Calculated bulk modulus and volume per atom for crystals of space group C2

We calculated the bulk modulus and volume per atom of 11 crystals of space group C2 with PET-OMat-S, using UPET 0.3.1. The results are summarized in the table.

```
crystal,bulk modulus (GPa),volume per atom (Å³)
Ta2W2MoN5,349.9,10.6
Hf2Nb4B3C2,197.8,13.4
Si3Pb2C5,154.4,13.2
Zr7HfSi8,139.2,17.6
MnCrP8,124.0,14.6
VCrP8,110.7,15.4
Al8Ni2PtRu,88.9,15.6
Ti2GaSeS2,69.0,17.1
LuSbAs,68.3,24.1
Al2Ga3In4BSb10,44.2,31.1
CdHg5Te6,14.4,33.6
```

Crystals with a higher bulk modulus tend to have a smaller volume per atom. Compare Zr7HfSi8 with VCrP8: the bulk modulus is 139.2 GPa for Zr7HfSi8 and 110.7 GPa for VCrP8, so Zr7HfSi8 has the higher bulk modulus. Its volume per atom, however, is larger, 17.6 Å³ against 15.4 Å³. The bulk modulus is highest for Ta2W2MoN5 and lowest for CdHg5Te6, with values of 349.9 GPa and 14.4 GPa.

Not all of these crystals have necessarily been made. Calculations like these cannot tell, and some exist only on paper.